For 8 crystals of space group R32, the mean nearest-neighbour distance, density, formation energy and band gap come from calculations with LDA in the unnamed code. The table collects them.

| crystal | mean nearest-neighbour distance (Å) | density (g/cm³) | formation energy (eV/atom) | band gap (eV) |
|---|---|---|---|---|
| MgHfAl2O6 | 1.89 | 6.446 | -3.34 | 3.9 |
| MgZrAl2O6 | 1.89 | 4.832 | -3.35 | 3.8 |
| SrSc2ZrO6 | 2.03 | 5.021 | -3.59 | 3.1 |
| BaTiAl2O6 | 1.91 | 5.393 | -3.07 | 1.6 |
| SrSc2NbO6 | 1.99 | 5.041 | -3.23 | 0.0 |
| Cu5Sn | 2.56 | 9.673 | 0.02 | 0.0 |
| Au5Sn | 2.87 | 17.542 | -0.06 | 0.0 |
| Ta2WN3 | 2.19 | 15.897 | -1.21 | 0.0 |

Crystals with a larger mean nearest-neighbour distance mostly have a smaller band gap. An exception to the trend: SrSc2ZrO6 has a larger mean nearest-neighbour distance than BaTiAl2O6 (2.03 Å against 1.91 Å), but a larger band gap (3.1 eV against 1.6 eV). MgZrAl2O6 and BaTiAl2O6 have nearly the same mean nearest-neighbour distance, 1.89 Å and 1.91 Å. Their band gaps differ clearly, with 3.8 eV against 1.6 eV. Calculations of this kind do not tell us whether each crystal can be made. Some of them exist only on paper.